## Calculated mean nearest-neighbour distance, maximum atomic spin moment, formation energy and density of crystals that contain iron

Here we look at 14 crystals that contain iron. Their mean nearest-neighbour distance, maximum atomic spin moment, formation energy and density were calculated with PW91, using SIESTA, and are collected in the table. Measured volumes are usually slightly smaller than those from PW91, so densities from PW91 tend to be slightly too low.

```json
[
  {"crystal": "InFeO3 (P6_3/mmc)", "mean nearest-neighbour distance (Å)": 2.03, "max. spin moment of an atom (μB)": 3.890, "formation energy (eV/atom)": -1.4486, "density (g/cm³)": 5.907},
  {"crystal": "MnFePt2 (Pmmm)", "mean nearest-neighbour distance (Å)": 2.69, "max. spin moment of an atom (μB)": 3.831, "formation energy (eV/atom)": -0.4058, "density (g/cm³)": 14.434},
  {"crystal": "MnFeRh2 (P4/mmm)", "mean nearest-neighbour distance (Å)": 2.61, "max. spin moment of an atom (μB)": 3.815, "formation energy (eV/atom)": -0.1730, "density (g/cm³)": 9.522},
  {"crystal": "FePt3 (Cu3Au type)", "mean nearest-neighbour distance (Å)": 2.77, "max. spin moment of an atom (μB)": 3.313, "formation energy (eV/atom)": -0.2246, "density (g/cm³)": 17.707},
  {"crystal": "MnFeNi2 (Pmmm)", "mean nearest-neighbour distance (Å)": 2.51, "max. spin moment of an atom (μB)": 3.308, "formation energy (eV/atom)": -0.0812, "density (g/cm³)": 8.239},
  {"crystal": "FePd (CsCl type)", "mean nearest-neighbour distance (Å)": 2.64, "max. spin moment of an atom (μB)": 3.216, "formation energy (eV/atom)": 0.0219, "density (g/cm³)": 9.474},
  {"crystal": "Fe2TeSe (P-3m1)", "mean nearest-neighbour distance (Å)": 2.59, "max. spin moment of an atom (μB)": 3.162, "formation energy (eV/atom)": 0.0871, "density (g/cm³)": 7.163},
  {"crystal": "Sr3CdFe2O6 (C2/m)", "mean nearest-neighbour distance (Å)": 2.14, "max. spin moment of an atom (μB)": 3.096, "formation energy (eV/atom)": -2.0643, "density (g/cm³)": 5.557},
  {"crystal": "FeCoNiPt (Pmmm)", "mean nearest-neighbour distance (Å)": 2.59, "max. spin moment of an atom (μB)": 2.933, "formation energy (eV/atom)": -0.1552, "density (g/cm³)": 12.223},
  {"crystal": "FeNi (CsCl type)", "mean nearest-neighbour distance (Å)": 2.48, "max. spin moment of an atom (μB)": 2.831, "formation energy (eV/atom)": 0.0437, "density (g/cm³)": 8.143},
  {"crystal": "FeCo (C2/m)", "mean nearest-neighbour distance (Å)": 2.45, "max. spin moment of an atom (μB)": 2.722, "formation energy (eV/atom)": -0.0434, "density (g/cm³)": 8.243},
  {"crystal": "Fe2Ni (I4/mmm)", "mean nearest-neighbour distance (Å)": 2.51, "max. spin moment of an atom (μB)": 2.627, "formation energy (eV/atom)": -0.0346, "density (g/cm³)": 8.154},
  {"crystal": "Fe2Ni (CdI2 type)", "mean nearest-neighbour distance (Å)": 2.52, "max. spin moment of an atom (μB)": 2.609, "formation energy (eV/atom)": 0.0267, "density (g/cm³)": 8.167},
  {"crystal": "Fe2Ni (cubic Laves)", "mean nearest-neighbour distance (Å)": 2.46, "max. spin moment of an atom (μB)": 2.214, "formation energy (eV/atom)": 0.1759, "density (g/cm³)": 7.973}
]
```

Looking down the density column, the largest value belongs to FePt3 (17.707 g/cm³) and the smallest to Sr3CdFe2O6 (5.557 g/cm³). If we order the crystals by density, the mean nearest-neighbour distance mostly increases along the list as well. A case that runs against it is FeCo, whose density of 8.243 g/cm³ exceeds the 7.163 g/cm³ of Fe2TeSe, while its mean nearest-neighbour distance of 2.45 Å is smaller than the value for Fe2TeSe, 2.59 Å.